### Table of elastic constant C33 and shear modulus for crystals that contain zinc

We calculate the elastic constant C33 and shear modulus of 11 crystals that contain zinc with Stillinger-Weber in LAMMPS, and the table below gives the results.

```
crystal,structure,C33 (GPa),shear modulus (GPa)
Zn5CdSe4S2,R3,126.6,34.3
Zn6Te3SeS2,P-4m2,103.8,33.2
ZnCd3TeSe3,P3m1,101.6,28.8
Zn6Te5Se,P31m,94.1,23.5
ZnS,P6_3mc,111.4,22.2
Zn2Cd3Te5,R3m,74.0,20.3
ZnTe,wurtzite,81.8,20.1
Zn3Hg2Te5,I-4m2,65.4,17.5
HgZnTe2,P3m1,69.4,17.1
ZnHg6Te6Se,R3m,73.0,16.0
Zn5HgTeS5,P3m1,101.4,13.4
```

Of all entries, Zn5CdSe4S2 shows the highest shear modulus (34.3 GPa) and Zn5HgTeS5 the lowest shear modulus (13.4 GPa). Crystals with a higher shear modulus mostly have a higher elastic constant C33 as well. The tendency does not hold for Zn2Cd3Te5 and Zn5HgTeS5. Although Zn2Cd3Te5 has the higher shear modulus of the two, 20.3 GPa against 13.4 GPa, its elastic constant C33 of 74.0 GPa is lower than the 101.4 GPa of Zn5HgTeS5.